**Table of effective hole mass, band gap and effective electron mass for sheets that contain nitrogen**

Listed are 6 sheets that contain nitrogen with their effective hole mass, band gap and effective electron mass, all calculated with PBE+D3(BJ) as implemented in VASP.

| crystal | form | hole mass (mₑ) | band gap (eV) | electron mass (mₑ) |
|---|---|---|---|---|
| ScNbBr2N2 | single layer | 0.3 | 0.86 | 0.19 |
| GaB3AsN3 | single layer | 0.3 | 0.38 | 0.63 |
| ZrNCl | 2 layers | 1.4 | 1.84 | 0.57 |
| ZrHf2TiBr4N4 | single layer | 0.4 | 1.41 | 0.34 |
| ZrHfN2Cl2 | single layer | 6.1 | 2.10 | 0.62 |
| ZrHf3N4Cl4 | 2 layers | 2.4 | 2.14 | 0.63 |

- The band gap ranges from 0.38 eV for GaB3AsN3 to 2.14 eV for ZrHf3N4Cl4.
- In general, the effective hole mass is larger where the band gap is larger.
- Compare ZrHf3N4Cl4 with ZrHfN2Cl2: the band gap is 2.14 eV against 2.10 eV, while the effective hole mass is 2.4 mₑ against 6.1 mₑ, so the effective hole mass of ZrHf3N4Cl4 is smaller despite its larger band gap.